Calculated maximum gap near the Fermi level and maximum atomic spin moment of point defects in crystals that contain nitrogen

Calculations with HSE06@PBE in GPAW 26.7.0 gave the maximum gap near the Fermi level and maximum atomic spin moment shown here. The set covers 12 point defects in crystals that contain nitrogen. Before these calculations, the geometries were relaxed with PBEsol.

```
crystal     crystal structure                                                                               defect  max. gap near the Fermi level (eV)  max. spin moment of an atom (μB)
Al3GaIn2N6                 Cm                                                            C-doped, cell of 36 atoms                                 1.5                              0.16
GaN               zinc blende                                                         Ga vacancy, cell of 31 atoms                                 1.4                              0.23
RbC2N3                   Pbcm                                                     N interstitial, cell of 25 atoms                                 3.0                              0.13
Si3N4                   I-43d                                                   Si-on-N antisite, cell of 28 atoms                                 2.1                              0.23
Al3BN4                  P-42m  Al vacancy (site 2 of 2), +2.4% biaxial strain in the (001) plane, cell of 31 atoms                                 2.3                              0.22
Si2N2O                 Cmc2_1                                                            P-doped, cell of 30 atoms                                 3.2                              0.29
GaAlN2                   P3m1                                                         Al vacancy, cell of 35 atoms                                 2.2                              0.24
SiGeN2O                    Cm               Ge vacancy, −2.25% biaxial strain in the (100) plane, cell of 29 atoms                                 2.3                              0.36
GaAl3N4                Pmn2_1                                           Al vacancy (site 2 of 3), cell of 31 atoms                                 2.8                              0.17
AlN                  wurtzite                                                     N interstitial, cell of 37 atoms                                 1.9                              0.21
Si5GeN8                  R-3m                                                     N interstitial, cell of 29 atoms                                 1.9                              0.25
AlBN2                  Pmc2_1                                                           Ge-doped, cell of 32 atoms                                 2.2                              0.10
```

Plotted against the maximum atomic spin moment, the maximum gap near the Fermi level shows no clear pattern. Group 1: the 4 crystals that contain silicon, mean maximum atomic spin moment 0.28 μB. Group 2: all others, mean maximum atomic spin moment 0.18 μB.